Crystals of three elements: minimum optical phonon frequency and basal-plane lattice thermal conductivity at 300 K

The table lists the minimum optical phonon frequency and basal-plane lattice thermal conductivity at 300 K of 6 crystals of three elements, as calculated with PBEsol in VASP.

| crystal | structure | min. optical phonon at Γ (cm⁻¹) | basal-plane lattice thermal conductivity at 300 K (W/(m K)) |
|---|---|---|---|
| BaMg2Sb2 | P-3m1 | 69.81 | 6.4 |
| MgZn3S4 | I-42m | 91.43 | 19.0 |
| GaInO3 | R32 | 129.53 | 9.1 |
| MgZn2S3 | R3m | 59.71 | 17.2 |
| Zn3HgS4 | P-4m2 | 29.13 | 4.5 |
| AlGa2Sb3 | I-4m2 | 48.78 | 31.4 |

When the basal-plane lattice thermal conductivity at 300 K and the minimum optical phonon frequency are compared across the table, no consistent relation is found. Among the listed crystals, the minimum optical phonon frequency is highest for GaInO3, at 129.53 cm⁻¹, and lowest for Zn3HgS4, at 29.13 cm⁻¹.